For 12 sheets that contain zirconium, the table shows the work function and density of states near the Fermi level. These were obtained from LDA calculations in SIESTA. All structures had first been relaxed with PBE+D3(BJ).

```
crystal             form  work function (eV)  DOS within 0.2 eV of the Fermi level (states/eV per atom)
ZrMoS4      single layer               6.275                                                      0.604
ZrHfVSe6        2 layers               5.821                                                      0.560
Zr2HfVSe8       2 layers               5.686                                                      0.429
ZrHfTaSe6       2 layers               5.298                                                      0.330
ZrTe2           3 layers               5.111                                                      0.326
ZrTeSe      single layer               5.125                                                      0.258
ZrSnSe4         2 layers               6.126                                                      0.245
ZrTaSnS6    single layer               5.879                                                      0.245
Zr2Sn2Se7S      2 layers               6.097                                                      0.232
ZrHfTe2S2       2 layers               4.989                                                      0.207
ZrSnSe2S2       2 layers               6.214                                                      0.190
Zr2HfSnSe8      2 layers               5.875                                                      0.115
```

At the top of the range in density of states near the Fermi level stands ZrMoS4, with 0.604 states/eV per atom. At the bottom stands Zr2HfSnSe8, with 0.115 states/eV per atom. The density of states near the Fermi level does not follow the work function in any clear way in this table. Among the crystals, 5 contain tin. Their mean density of states near the Fermi level is 0.205 states/eV per atom, against 0.388 states/eV per atom for the rest.